Listed below are the mean nearest-neighbour distance and minimum direct gap of 10 single layers, each of them calculated at the PBE level with GPAW 26.7.0.

| crystal | mean nearest-neighbour distance (Å) | minimum direct gap (eV) |
|---|---|---|
| Pt3GeSe4 | 2.50 | 0.232 |
| YGeSbTe4 | 3.00 | 0.750 |
| SnSb2Te4 | 3.07 | 0.837 |
| Ga2S3 | 2.43 | 0.891 |
| Sn2BrN2Cl | 2.39 | 0.981 |
| Ga2Tl2Te2SeS | 2.67 | 1.142 |
| Sn3SeS5 | 2.61 | 1.162 |
| Pb4Te3Se | 2.96 | 1.163 |
| GaIn3S4 | 2.48 | 1.830 |
| HgSnCl4 | 2.76 | 2.300 |

In this table, the minimum direct gap and the mean nearest-neighbour distance do not appear to be related in any clear way. The largest minimum direct gap in the table is found for HgSnCl4, namely 2.300 eV, and the smallest for Pt3GeSe4, namely 0.232 eV.